This page lists the ionisation energy and minimum direct gap of 9 films that contain oxygen. I calculated all values with r2SCAN+D3(BJ)-ATM in the unnamed code. All structures come from an earlier relaxation with r2SCAN.

```
crystal           crystal structure    film  ionisation energy (eV)  minimum direct gap (eV)
LiNbO2(11-20)              P6_3/mmc   4.3 Å                    2.97                    0.415
ScIn2Cu3O6(010)                C2/m   4.9 Å                    4.55                    0.968
AlInCu2O4(10-10)              P-3m1  13.3 Å                    4.82                    1.059
MgZn4O5(110)                 I4/mmm   8.5 Å                    5.08                    2.007
TiO2(11-20)                  P6_222   9.5 Å                    7.56                    3.400
LiNbO3(001)                    C2/c   4.9 Å                    6.56                    3.538
LaYO3(10-10)                    R32   3.5 Å                    5.11                    3.871
KNa2AsO4(100)                 I-42m   5.7 Å                    6.20                    4.003
ZrHf3O8(100)                   Cmmm   6.8 Å                    7.74                    4.561
```

- Ionisation energy ranges from 2.97 eV for LiNbO2(11-20) up to 7.74 eV for ZrHf3O8(100).
- Sorting by ionisation energy puts the crystals roughly, but not exactly, in order of rising minimum direct gap.
- TiO2(11-20) does not fit the trend. Compared with LaYO3(10-10), its ionisation energy is higher (7.56 eV against 5.11 eV), while its minimum direct gap is smaller (3.400 eV against 3.871 eV).
- I would not tell MgZn4O5(110) and LaYO3(10-10) apart by ionisation energy (5.08 eV and 5.11 eV), but their minimum direct gap values, 2.007 eV and 3.871 eV, differ clearly.